**Crystals that contain indium: density and mean nearest-neighbour distance**

For 10 crystals that contain indium, the table gives the density and mean nearest-neighbour distance as calculated with revPBE in SIESTA. Unlike the other columns, the mean atomic mass is not calculated but taken from the formula.

| crystal | structure | density (g/cm³) | mean nearest-neighbour distance (Å) | mean atomic mass (u) |
|---|---|---|---|---|
| InCu2 | P6_3/mmc | 8.25 | 2.66 | 80.64 |
| InNi6Sn | P4/mmm | 9.00 | 2.66 | 73.21 |
| YScInN3 | I4mm | 5.96 | 2.29 | 48.45 |
| InCuO2 | R-3m | 5.90 | 1.97 | 52.59 |
| In3Sn | I4/mmm | 6.62 | 3.44 | 115.79 |
| In4CuPd | I422 | 8.05 | 2.87 | 104.87 |
| TaNbIn2Fe4 | R-3m | 10.22 | 2.67 | 90.86 |
| GaInP2 | P-4m2 | 4.20 | 2.48 | 61.62 |
| GaInSe3 | R3c | 5.45 | 2.62 | 84.29 |
| GaInN2 | P3m1 | 6.13 | 2.04 | 53.14 |

On the whole, the mean atomic mass is higher where the mean nearest-neighbour distance is larger. InNi6Sn goes against this tendency. Its mean nearest-neighbour distance is larger than that of GaInSe3 (2.66 Å against 2.62 Å), yet its mean atomic mass, 73.21 u, is lower than the 84.29 u of GaInSe3. At the top of the range of mean nearest-neighbour distance is In3Sn with 3.44 Å. At the bottom is InCuO2 with 1.97 Å.